Maximum zone-centre phonon frequency without LO shift, mean nearest-neighbour distance and minimum optical phonon frequency of crystals of three elements

Here we give the maximum zone-centre phonon frequency without LO shift, mean nearest-neighbour distance and minimum optical phonon frequency of 13 crystals of three elements. The values come from PET-MAD-S 1.6 calculations in UPET. The calculations do not give the mean atomic mass. We obtain it from the formula.

| crystal | structure | max. phonon at Γ, no LO shift (cm⁻¹) | mean nearest-neighbour distance (Å) | mean atomic mass (u) | min. optical phonon at Γ (cm⁻¹) |
|---|---|---|---|---|---|
| MgSnN2 | R3m | 697.3 | 2.04 | 42.76 | 135.5 |
| Al3SbAs2 | P2/m | 309.9 | 2.67 | 58.76 | −59.0 |
| NaAg4Cl5 | C2/m | 196.3 | 2.78 | 63.17 | 34.0 |
| InAsS2 | P-6m2 | 334.0 | 2.59 | 63.47 | −42.1 |
| Ga3As2P | P3m1 | 348.4 | 2.41 | 65.00 | 58.4 |
| YGa5Co | P4/mmm | 248.7 | 2.60 | 70.92 | 83.8 |
| VMoSe5 | I4mm | 287.4 | 2.33 | 77.39 | 24.2 |
| Ta3Nb2C5 | C2/m | 592.1 | 2.22 | 78.87 | 16.1 |
| AlMo6Sn | Pm-3 | 321.9 | 2.53 | 90.17 | 135.0 |
| BaMg2Pb | P4/mmm | 204.5 | 3.34 | 98.28 | 72.5 |
| Au3AsSe4 | I-42m | 194.3 | 2.51 | 122.71 | −28.4 |
| CuAu2Sn3 | P6_3/mcm | 192.3 | 2.71 | 135.60 | 29.7 |
| ZnPb2Te3 | I-4m2 | 164.9 | 2.91 | 143.76 | −32.0 |

Crystals with a higher maximum zone-centre phonon frequency without LO shift mostly have a smaller mean nearest-neighbour distance. There are exceptions. Among the departures from this tendency is Al3SbAs2. Its maximum zone-centre phonon frequency without LO shift of 309.9 cm⁻¹ exceeds the 194.3 cm⁻¹ of Au3AsSe4, whereas its mean nearest-neighbour distance (2.67 Å) is larger than the 2.51 Å found for Au3AsSe4.

Look for negative numbers in the frequency column. Each one is an imaginary frequency. A structure with such a frequency is not stable in this form.